The table below lists the lattice parameter a, maximum zone-centre phonon frequency without LO shift and minimum optical phonon frequency of 10 crystals with the Heusler structure, as calculated with MACE-MPA-0 in MACE.

| crystal | a (Å) | max. phonon at Γ, no LO shift (cm⁻¹) | min. optical phonon at Γ (cm⁻¹) |
|---|---|---|---|
| LiAl2Ni | 5.8644 | 481 | 205.94 |
| LiAl2Ir | 6.0248 | 440 | 193.20 |
| MnW2Si | 6.0310 | 277 | −110.59 |
| LiAg2Sb | 6.7383 | 239 | 75.46 |
| Ni2RuSi | 5.7488 | 213 | 143.45 |
| TaZn2Ru | 6.1782 | 210 | 53.79 |
| NbNiMo2 | 6.2212 | 184 | 104.40 |
| NiPd2Sn | 6.2761 | 176 | 123.70 |
| MnCd2Rh | 6.5141 | 174 | 112.02 |
| TbGaCd2 | 7.1427 | 129 | 92.99 |

TbGaCd2 stands at the upper end of the range, with a lattice parameter a of 7.1427 Å, and Ni2RuSi at the lower end, with 5.7488 Å. The table shows a broad inverse tendency: where the lattice parameter a is larger, the maximum zone-centre phonon frequency without LO shift is usually lower. LiAg2Sb departs from this tendency. Its lattice parameter a is larger than that of NbNiMo2 (6.7383 Å against 6.2212 Å), yet its maximum zone-centre phonon frequency without LO shift is higher (239 cm⁻¹ against 184 cm⁻¹).

Where the table lists a negative phonon frequency, the frequency is in fact imaginary, and the structure cannot be regarded as stable in this form.